Table below has 9 point defects in crystals that contain germanium. Columns: defect formation energy, outward shift of the neighbours and maximum shift of a host atom. All values calculated with SevenNet-0 in SevenNet.

| crystal | crystal structure | defect | defect formation energy (eV) | mean outward shift of neighbours (Å) | max. shift of a host atom (Å) |
|---|---|---|---|---|---|
| ScGaSiGeO7 | P1 | O vacancy (site 5 of 7), cell of 32 atoms | 4.076 | -0.38 | 0.64 |
| Si5Ge | P3m1 | Si vacancy (site 7 of 10), cell of 35 atoms | 2.289 | -0.17 | 0.22 |
| SiGe3 | R-3m | Si-on-Ge antisite (site 1 of 3), cell of 72 atoms | 0.004 | -0.04 | 0.06 |
| Mg2TiGeO6 | R3 | Ti-on-Mg antisite (site 2 of 2), cell of 40 atoms | 0.593 | -0.04 | 0.08 |
| Si4GeSn | C222_1 | Ge-on-Si antisite (next to 2 Ge and 2 Sn), cell of 24 atoms | -0.091 | 0.05 | 0.06 |
| RuGe | CsCl type | Ge-on-Ru antisite, cell of 32 atoms | 1.553 | 0.13 | 0.13 |
| HfZn2GeO6 | R3 | Hf vacancy, cell of 39 atoms | 14.493 | 0.14 | 0.48 |
| Ti2Pt2SiGe | P-4m2 | Pt-on-Ge antisite, −0.75% biaxial strain in the (001) plane, cell of 48 atoms | 0.409 | 0.17 | 0.17 |
| Ge2Se3S | – | Se vacancy (site 1 of 3), sheet, cell of 35 atoms | 0.172 | 0.32 | 0.32 |

- The defect formation energy of the Hf vacancy in HfZn2GeO6 is the highest here, 14.493 eV. That of the Ge-on-Si antisite in Si4GeSn is the lowest, -0.091 eV.
- Trend: higher defect formation energy, larger maximum shift of a host atom. It holds for most rows, not all.
- The Ge-on-Ru antisite in RuGe is an exception with respect to the Se vacancy in Ge2Se3S. Its defect formation energy is higher (1.553 eV against 0.172 eV), but its maximum shift of a host atom is smaller (0.13 Å against 0.32 Å).
- Split the table. The 3 crystals that contain oxygen have a mean defect formation energy of 6.387 eV. The remaining ones have 0.723 eV.

Defects: neutral. Energies: atoms exchanged with the pure elements.